This table covers 8 crystals that contain antimony. Their net spin moments per atom were calculated with WC using FLEUR MaX-R8.1. Structural relaxation preceded these calculations and was done with PBEsol. Only the formula is needed for the mean atomic mass, which is therefore not a result of the calculations.

```
crystal,structure,net moment per atom (μB),mean atomic mass (u)
Mn2NiPdSb2,R3m,1.34,86
CrSb,NiAs type,1.30,87
MnSb,NiAs type,1.42,88
FeSb,NiAs type,0.55,89
YbMn2Sb2,P-3m1,0.00,105
MnPtSb,P-43m,1.30,124
MnPtSb,half-Heusler,1.34,124
ErSb,rock salt,1.34,145
```

Of the crystals listed, MnSb has the largest net spin moment per atom, 1.42 μB, and YbMn2Sb2 the smallest, 0.00 μB. In this set, the mean atomic mass does not follow the net spin moment per atom in any recognizable way.